# Calculated shear modulus, band gap and Debye temperature of crystals of space group C2/m

Values of shear modulus, band gap and Debye temperature are given for 10 crystals of space group C2/m. They were obtained from PBE calculations run in SIESTA.

```
crystal,shear modulus (GPa),band gap (eV),elastic Debye temperature (K)
Na6ZnCd2,6,0.00,166
Ni2Cu3,61,0.00,388
Na4PtRuSb4,14,0.00,175
Mg,21,0.00,401
MgS2,15,0.85,314
Li2Cu2AgCl5,6,1.23,168
InCdS2Br,17,1.40,213
Li3Cu2Cl5,7,1.83,202
Ba2LaNbO6,43,3.04,349
Sr2HfSnO6,75,3.55,459
```

Extremes of Debye temperature: maximum 459 K (Sr2HfSnO6), minimum 166 K (Na6ZnCd2). A higher shear modulus mostly goes with a higher Debye temperature in these crystals. Counter to this, Ni2Cu3 combines a higher shear modulus than Mg (61 GPa against 21 GPa) with a lower Debye temperature (388 K against 401 K).